Electron affinity, ionisation energy and minimum direct gap for a set of films with (110) faces

Here we present electron affinity, ionisation energy and minimum direct gap for 6 films with (110) faces, all calculated with revPBE in Quantum ESPRESSO 7.5. We used structures previously relaxed at the PBE level.

```
crystal       crystal structure                     film  electron affinity (eV)  ionisation energy (eV)  minimum direct gap (eV)
AlP(110)                      –    8 Å, P at the surface                    4.21                     5.7                     1.86
GaSb(110)           zinc blende                   13.2 Å                    3.95                     4.4                     0.60
Zn2CdO3(110)                  –  10 Å, Cd at the surface                    4.66                     5.1                     0.45
CdTe(110)           zinc blende                    9.3 Å                    3.80                     5.2                     1.44
Al2SbP(110)                   –   8 Å, Sb at the surface                    4.07                     4.3                     0.51
ZnO(110)                      –  10 Å, Zn at the surface                    4.61                     5.9                     1.25
```

The minimum direct gap is largest for AlP(110) (1.86 eV) and smallest for Zn2CdO3(110) (0.45 eV). As a general tendency, the minimum direct gap is larger in crystals whose ionisation energy is higher. For Zn2CdO3(110) and GaSb(110) the pattern is reversed: Zn2CdO3(110) leads in ionisation energy (5.1 eV against 4.4 eV), yet its minimum direct gap is smaller (0.45 eV against 0.60 eV).